Computed minimum direct gaps across crystals that contain oxygen

This table covers 10 crystals that contain oxygen. Their minimum direct gaps come from B3PW91 calculations run in VASP 6.6.1. Structures come from a prior relaxation with HSE06. Unlike the other columns, the mean atomic mass follows directly from the formula.

| crystal | mean atomic mass (u) | minimum direct gap (eV) |
|---|---|---|
| Zr2TiSiO8 (Cmm2) | 32 | 4.135 |
| Al2O3 (R-3c) | 20 | 8.445 |
| Lu3Si5N9O (Pbcm) | 45 | 4.855 |
| BaMoO4 (I4_1/a) | 50 | 6.009 |
| BaHfAl2O6 (R32) | 47 | 5.048 |
| Zr2HfTiO8 (Cmm2) | 45 | 4.603 |
| BaCu2O2 (I4_1/amd) | 59 | 3.050 |
| Y3Si5N9O (Pbcm) | 31 | 4.698 |
| Zr2TiGeO8 (Cmm2) | 36 | 4.116 |
| Al3Si5N9O (Pbcm) | 20 | 3.375 |

The mean atomic mass does not follow the minimum direct gap in any clear way here. Of all entries, Al2O3 reaches the largest minimum direct gap (8.445 eV) and BaCu2O2 the smallest (3.050 eV).